**Crystals of space group P2_1/m that contain silicon and their calculated Young's modulus and lattice parameter c**

All values of Young's modulus and lattice parameter c in the table refer to 9 crystals of space group P2_1/m that contain silicon and were computed with the unnamed plane-wave code at the PBE level.

| crystal | Young's modulus (GPa) | c (Å) |
|---|---|---|
| Si2GeN4 | 266.87 | 7.82 |
| Ti2NiRuSi2 | 223.73 | 7.15 |
| Ni3PdSi4 | 191.47 | 7.85 |
| Ge2SiN4 | 233.55 | 7.98 |
| Ti2CoNiSi2 | 255.92 | 6.98 |
| NiPdSi2 | 173.85 | 5.92 |
| Y2Si2O7 | 148.80 | 7.41 |
| Ti2NiPdSi2 | 238.40 | 7.24 |
| Ti2NiIrSi2 | 250.15 | 7.16 |

Comparing the lattice parameter c with the Young's modulus, we find no clear trend in this table. The lattice parameter c ranges from 5.92 Å for NiPdSi2 to 7.98 Å for Ge2SiN4.